The table below gives the surface energy and mean nearest-neighbour distance of 10 films that contain carbon. All values come from PET-OMat-S calculations carried out in UPET.

| crystal | crystal structure | film | surface energy (J/m²) | mean nearest-neighbour distance (Å) |
|---|---|---|---|---|
| Ta2NbC3(100) | C2/m | 20.0 Å | 1.20 | 2.196 |
| Hf2TaNbC4(010) | C2/m | 8.1 Å | 3.14 | 2.176 |
| ZrHf4C2N3(010) | Imm2 | 4.6 Å | 1.41 | 2.172 |
| Si7C(11-20) | R3m | 9.1 Å | 0.99 | 2.169 |
| Ta2C(10-10) | CdI2 type | 8.1 Å | 3.22 | 2.149 |
| Mo2C(001) | Pbcn | 10.4 Å | 2.92 | 2.085 |
| HfTiC2(10-10) | R-3m | 4.6 Å | 3.69 | 2.085 |
| ZrHf2CN2(10-10) | P-3m1 | 5.6 Å | 2.55 | 2.081 |
| Si3C(11-20) | R3m | 9.9 Å | 0.79 | 2.004 |
| Si3GeC2(100) | I-4m2 | 9.8 Å | 1.09 | 1.964 |

The data reveal no systematic link between the mean nearest-neighbour distance and the surface energy.